Survey of defect formation energy, gap between filled and empty levels and maximum shift of a host atom across point defects in crystals that contain sulfur

For 7 point defects in crystals that contain sulfur, the defect formation energy, gap between filled and empty levels and maximum shift of a host atom were calculated with rVV10 using the unnamed plane-wave code, and the results are collected in the table below.

```
crystal,crystal structure,defect,defect formation energy (eV),gap between filled and empty levels (eV),max. shift of a host atom (Å)
W2Mo2Se3S5,P3m1,"Mo vacancy (site 2 of 2), cell of 35 atoms",5.0,0.00,0.182
Sn2SeS,Pmn2_1,"Se vacancy, cell of 31 atoms",2.0,0.41,0.494
Mo2TeS3,P3m1,"S vacancy (site 2 of 3), cell of 23 atoms",3.3,0.00,0.084
WMoTe3S,P3m1,"Mo vacancy, cell of 23 atoms",3.2,0.00,0.173
W3MoS8,P-6m2,"W vacancy (site 1 of 2), cell of 35 atoms",5.2,0.13,0.331
Ge2Sn2Se3S,Pm,"Se vacancy (site 4 of 6), cell of 31 atoms",2.1,0.50,0.409
W2Mo2TeS7,P3m1,"Mo-on-W antisite (next to 6 S), cell of 36 atoms",-0.2,0.03,0.007
```

Taken as a whole, the table suggests that a larger maximum shift of a host atom usually accompanies a larger gap between filled and empty levels. An exception is the Mo-on-W antisite in W2Mo2TeS7 compared with the Mo vacancy in W2Mo2Se3S5: although the gap between filled and empty levels of the Mo-on-W antisite in W2Mo2TeS7 is larger (0.03 eV against 0.00 eV), its maximum shift of a host atom is smaller (0.007 Å against 0.182 Å). If the table is divided according to whether the crystals contain selenium, the 3 that do have a mean gap between filled and empty levels of 0.30 eV and the rest 0.04 eV. Energies are quoted for neutral defects and refer to atoms being exchanged with the pure elements.